Maximum gap near the Fermi level, maximum shift of a host atom and defect formation energy calculated for point defects in crystals that contain aluminium

The table below lists the maximum gap near the Fermi level, maximum shift of a host atom and defect formation energy of 17 point defects in crystals that contain aluminium. All values were calculated with PBEsol in VASP.

| crystal | crystal structure | defect | max. gap near the Fermi level (eV) | max. shift of a host atom (Å) | defect formation energy (eV) |
|---|---|---|---|---|---|
| AlGaInN3 | P3m1 | N vacancy (next to 1 Al and 3 In), cell of 35 atoms | 0.999 | 0.2 | 1.80 |
| ScAlIn2O6 | R3 | In-on-Al antisite, cell of 40 atoms | 2.565 | 0.2 | 4.15 |
| AlGa3O6 | Cm | Li interstitial, cell of 31 atoms | 2.692 | 0.3 | 0.95 |
| ScAl2GaN4 | P3m1 | N vacancy (next to 3 Ga and 1 Sc), cell of 31 atoms | 0.962 | 0.2 | 3.04 |
| Al2GaSb2As | Imm2 | Ga-on-Sb antisite, cell of 30 atoms | 0.206 | 0.3 | 1.75 |
| ScAlCu2O4 | P2/m | Sc-on-Cu antisite (6-fold site), cell of 32 atoms | 1.539 | 0.2 | -1.14 |
| AlGaIn2O6 | P-6m2 | O vacancy (next to 3 Al), cell of 29 atoms | 0.808 | 0.0 | 6.20 |
| Al3InAs3N | Cm | As vacancy (site 1 of 2), cell of 31 atoms | 0.208 | 1.5 | 2.22 |
| AlGa2N3 | Imm2 | Al vacancy, cell of 29 atoms | 1.641 | 0.2 | 9.36 |
| Al2GaAs2P | P3m1 | Ga-on-Al antisite (next to 1 As and 3 P), cell of 24 atoms | 1.165 | 0.0 | 0.34 |
| AlInTeC | R3m | C vacancy, cell of 27 atoms | 0.756 | 0.7 | -0.18 |
| AlGa3P4 | Pmm2 | Al-on-Ga antisite (site 2 of 2), cell of 32 atoms | 1.480 | 0.0 | -0.32 |
| GaAl3N4 | Cm | N vacancy (site 1 of 4), −2.25% biaxial strain in the (001) plane, cell of 31 atoms | 2.377 | 0.1 | 5.74 |
| Al6P5N | P31m | Al vacancy (site 3 of 3), cell of 35 atoms | 0.269 | 0.9 | 4.37 |
| Sc2AlIn2N5 | C2/m | N vacancy (next to 2 In and 4 Sc), cell of 29 atoms | 0.656 | 0.2 | 2.54 |
| ScAl3O6 | P-3m1 | Al-on-Sc antisite, cell of 40 atoms | 3.492 | 0.1 | 1.42 |
| Al3GaO6 | R3 | Ga-on-Al antisite (site 2 of 3), cell of 40 atoms | 4.677 | 0.1 | 3.06 |

The defect formation energy ranges from -1.14 eV for the Sc-on-Cu antisite in ScAlCu2O4 to 9.36 eV for the Al vacancy in AlGa2N3. Knowing the defect formation energy of a crystal in this table says little about its maximum shift of a host atom. The defects are neutral, and their energies are given for atoms exchanged with the pure elements.